### Computed density and mean nearest-neighbour distance for crystals that contain niobium

The table below gives the density and mean nearest-neighbour distance for 6 crystals that contain niobium, all of them calculated with SevenNet-l3i5+D3(BJ) in SevenNet 0.13.0.

| crystal | structure | density (g/cm³) | mean nearest-neighbour distance (Å) |
|---|---|---|---|
| KNaTaNbO6 | F-43m | 5.604 | 2.161 |
| NbRhSn | half-Heusler | 8.932 | 2.668 |
| Ta3Nb3Br16 | Cm | 6.225 | 2.622 |
| NbBiTe4 | Imma | 7.133 | 2.850 |
| KNa3Ta2Nb2O12 | P-4m2 | 5.541 | 2.134 |
| Sr2ScNbO6 | C2/c | 5.113 | 2.137 |

Crystals with a higher density tend to have a larger mean nearest-neighbour distance as well, although the trend is not strict. An exception is NbRhSn: its density of 8.932 g/cm³ is higher than that of NbBiTe4 (7.133 g/cm³), but its mean nearest-neighbour distance is smaller, 2.668 Å compared with 2.850 Å. Of the crystals in the table, NbBiTe4 has the largest mean nearest-neighbour distance, 2.850 Å, and KNa3Ta2Nb2O12 has the smallest, 2.134 Å.